**Distance to the site's neighbours and change in volume per atom for a set of point defects in crystals that contain aluminium**

For 7 point defects in crystals that contain aluminium, the distance to the site's neighbours and change in volume per atom were calculated with PBE, using GPAW. The values are given in the table below.

```
crystal     crystal structure                                                              defect  mean distance to neighbours (Å)  change in volume (%)
AlMo3                   Pm-3n                                                              25% Mn                             2.76                -0.288
AlGa4InSb6               P3m1                                          Cd-doped, cell of 36 atoms                             2.80                 0.708
AlGaBAs3                 P3m1                                          Hg-doped, cell of 36 atoms                             2.57                 0.753
AlGa2As3                 P3m1                                          Cd-doped, cell of 36 atoms                             2.62                 0.954
Al2InAs3                 P3m1  Mg-doped, −1% biaxial strain in the (0001) plane, cell of 24 atoms                             2.56                 1.151
V3Al                    Pm-3n                                          Pb-doped, cell of 32 atoms                             2.83                 1.851
SrCaAl4Si4               P2/m                                                            12.5% In                             2.67                 1.869
```

No clear relation between the change in volume per atom and the distance to the site's neighbours is seen in this table. The change in volume per atom ranges from -0.288 % for AlMo3 with 25% Mn to 1.869 % for SrCaAl4Si4 with 12.5% In.